Below are 13 point defects in crystals that contain tin. For each, the change in volume per atom and distance to the site's neighbours are given. The values come from GFN1-xTB calculations in tblite.

| crystal | crystal structure | defect | change in volume (%) | mean distance to neighbours (Å) |
|---|---|---|---|---|
| Si3Ge2Sn | P3m1 | Bi-doped, +1% biaxial strain in the (0001) plane, cell of 24 atoms | 1.80 | 2.676 |
| Si5SnC6 | Cm | Sb-doped, cell of 24 atoms | 1.61 | 2.115 |
| Si4Sn | R3m | Al-doped, cell of 40 atoms | 0.56 | 2.485 |
| Si7Ge3Sn2 | P3m1 | Bi-doped, cell of 36 atoms | 0.56 | 2.679 |
| Si3Sn5 | P-43m | P-doped, cell of 32 atoms | -0.15 | 2.600 |
| GeSn | R-3m | 7.14% P | -0.20 | 2.553 |
| Si3Ge3Sn2 | Cm | 12.5% Ga | -0.43 | 2.501 |
| Ge11Sn5 | Pmm2 | Ga-doped, cell of 32 atoms | -0.52 | 2.554 |
| Si5Sn | P2/m | Sb-doped, cell of 24 atoms | -0.70 | 2.667 |
| Ge3Sn | R3m | 14.3% In | -0.95 | 2.677 |
| Si3Ge10Sn3 | Imm2 | As-doped, cell of 32 atoms | -1.18 | 2.548 |
| Si7Sn | I-42m | As-doped, cell of 32 atoms | -1.42 | 2.530 |
| Si5Sn7 | P3m1 | 14.3% Al | -4.95 | 2.536 |

The largest change in volume per atom belongs to Bi-doped Si3Ge2Sn, at 1.80 %. The smallest change in volume per atom belongs to Si5Sn7 with 14.3% Al, at -4.95 %. There is no clear link between the change in volume per atom and the distance to the site's neighbours in these data.